For 7 crystals that contain oxygen I calculated the band gaps with HSEsol, using VASP. The results are in the table. I used structures that had been relaxed beforehand with PBE. The mean atomic mass did not need a calculation and simply followed from the chemical formula.

| crystal | mean atomic mass (u) | band gap (eV) |
|---|---|---|
| SiO2 (P6_3/mmc) | 20.03 | 7.2 |
| TiGeO4 (P2_1/c) | 30.75 | 3.0 |
| Y2ScAlO6 (P-6m2) | 34.57 | 4.8 |
| K3AgSe2O8 (P-3m1) | 36.51 | 3.7 |
| CoGeSnO4 (Pm) | 44.90 | 2.3 |
| TiAg2WO6 (R3) | 54.34 | 3.0 |
| Ba2CaOsO6 (Fm-3m) | 60.10 | 0.0 |

The smallest band gap belonged to Ba2CaOsO6 (0.0 eV) and the largest band gap to SiO2 (7.2 eV). The band gap and the mean atomic mass tended to move in opposite directions: where the band gap was larger, the mean atomic mass was mostly lower. One exception was K3AgSe2O8: its band gap was larger than that of TiGeO4 (3.7 eV against 3.0 eV), yet its mean atomic mass was higher (36.51 u against 30.75 u).